Results for crystals of space group I4_1md: elastic constant C11, elastic constant C13, mean nearest-neighbour distance and formation energy

Listed below are the elastic constant C11, elastic constant C13, mean nearest-neighbour distance and formation energy of 11 crystals of space group I4_1md, each of them calculated at the MACE-MPA-0 level with MACE.

```
crystal,C11 (GPa),C13 (GPa),mean nearest-neighbour distance (Å),formation energy (eV/atom)
Ba2Te3,58.75,17.44,3.21,-1.43
Ba2S3,59.89,27.03,2.73,-1.64
LaTiSi,83.48,64.18,2.79,-0.32
NbAs,323.74,115.62,2.62,-0.65
GePbO4,261.91,117.37,1.94,-1.30
NbP,364.97,127.85,2.52,-0.98
WAs,350.44,135.22,2.54,0.16
MnMoB2,421.28,160.58,2.03,-0.48
TiMoN,483.53,189.64,2.07,-0.88
NbN,646.17,218.78,2.23,-0.99
WMoB2,661.07,286.44,2.10,-0.47
```

The highest elastic constant C11 in the table is found for WMoB2, namely 661.07 GPa, and the lowest for Ba2Te3, namely 58.75 GPa. Looking across the table, the elastic constant C11 is mostly higher where the elastic constant C13 is higher, even if this does not hold for every pair of crystals. An exception can be seen in GePbO4 compared with NbAs, since GePbO4 has a higher elastic constant C13 (117.37 GPa as opposed to 115.62 GPa) but a lower elastic constant C11 (261.91 GPa as opposed to 323.74 GPa). Taken as a group, the 3 crystals that contain molybdenum show a mean elastic constant C11 of 521.96 GPa, compared with 268.67 GPa for the others.